Below you'll find the interlayer binding energy, layer spacing and mean nearest-neighbour distance of 10 sheets that contain selenium. Everything was calculated in UPET at the PET-OMat-S+D3(BJ) level.

| crystal | form | binding energy of the two layers (J/m²) | layer spacing (Å) | mean nearest-neighbour distance (Å) |
|---|---|---|---|---|
| GaSe | parallel, Se over Se | 0.1915 | 8.58 | 2.4628 |
| In2SeS | turned 180°, Se over a hollow | 0.2949 | 8.12 | 2.6012 |
| GeSeS | turned 180°, S over S | 0.3216 | 5.99 | 2.4787 |
| Bi2Se3 | parallel, Se over Bi | 0.3325 | 9.69 | 2.9013 |
| Bi2TeSe2 | parallel, Se over Te | 0.3402 | 9.79 | 2.9444 |
| HfSe2 | parallel, Se over Hf | 0.3606 | 6.28 | 2.6696 |
| InSbTeSe2 | parallel, Te over a deeper Se | 0.3948 | 9.48 | 2.8468 |
| TiSe2 | turned 180°, Se over Ti | 0.4434 | 6.15 | 2.5637 |
| WSeS | turned 180°, S over W | 0.5302 | 6.30 | 2.4536 |
| PtSeS | turned 180°, Se over Se | 0.5323 | 5.14 | 2.4425 |

In most cases, a crystal with a larger layer spacing also has a larger mean nearest-neighbour distance. One exception is GaSe against HfSe2: GaSe has the larger layer spacing (8.58 Å versus 6.28 Å), but its mean nearest-neighbour distance is smaller, 2.4628 Å versus 2.6696 Å. Bi2TeSe2 has the largest mean nearest-neighbour distance here, 2.9444 Å. At the other end is PtSeS, with 2.4425 Å.